Listed below are 9 crystals of space group R3m that contain sulfur together with their band gap, effective hole mass, effective electron mass and formation energy. All values were obtained from PBEsol calculations performed in VASP.

| crystal | band gap (eV) | hole mass (mₑ) | electron mass (mₑ) | formation energy (eV/atom) |
|---|---|---|---|---|
| MgZn4S5 | 2.2 | 0.5 | 0.18 | -0.924 |
| Sc2CS | 0.7 | 1.1 | 1.53 | -0.848 |
| Be3CdSe2S2 | 1.0 | 0.5 | 0.38 | -0.746 |
| Zn5Te2Se2S | 0.3 | 0.2 | 0.09 | -0.544 |
| Zn4PbS5 | 0.7 | 0.5 | 0.93 | -0.673 |
| Zn4Cd3Se3S4 | 0.7 | 0.4 | 0.11 | -0.651 |
| Pt4Te3SeS4 | 0.6 | 1.4 | 0.35 | -0.376 |
| Zn3PbS4 | 0.6 | 0.6 | 0.63 | -0.638 |
| Na2Cd3SeS3 | 1.2 | 0.4 | 0.15 | -0.694 |

The effective hole mass ranges from 0.2 mₑ for Zn5Te2Se2S to 1.4 mₑ for Pt4Te3SeS4. Across the table, the effective electron mass mostly rises with the effective hole mass, though not in every case. The tendency does not hold for Pt4Te3SeS4 and Zn4PbS5. Although the effective hole mass of Pt4Te3SeS4 is larger (1.4 mₑ compared with 0.5 mₑ), its effective electron mass, 0.35 mₑ, is smaller than that of Zn4PbS5, 0.93 mₑ. With PBEsol, calculated band gaps tend to be smaller than the measured values.